**Data set of net spin moments per atom for crystals of space group P2_1 that contain fluorine**

The net spin moments per atom given here for 15 crystals of space group P2_1 that contain fluorine were obtained by calculation, using r2SCAN as implemented in VASP 6.6.1. Structural relaxation was done beforehand with PBE+U, and the values here were calculated on those structures. The mean atomic mass in the table is not a result of the calculations. It follows directly from the chemical formula.

```
crystal    net moment per atom (μB)  mean atomic mass (u)
TlNiOF3                       0.000                  56.0
MnTlOF3                       0.000                  55.4
VTlO2F2                       0.000                  54.2
Ba2MnInF9                     0.384                  47.3
Ba2GaCoF9                     0.231                  44.2
Ba2GaFeF9                     0.308                  43.9
Ba2MnCuF9                     0.231                  43.4
Ba2AlCoF9                     0.231                  40.9
Ba2AlNiF9                     0.154                  40.9
Ba2MnAlF9                     0.385                  40.6
HfVF7                         0.222                  40.3
MnAgOF3                       0.500                  39.3
Sr2MnGaF9                     0.384                  36.2
Sr2MnAlF9                     0.385                  32.9
V2FeO3F3                      0.822                  29.2
```

Looking at the mean atomic mass and the net spin moment per atom side by side, one tends to fall as the other rises. Not every pair follows the trend. Ba2MnInF9, whose mean atomic mass is higher than that of HfVF7 (47.3 u versus 40.3 u), has a net spin moment per atom of 0.384 μB, which is larger than the 0.222 μB found for HfVF7.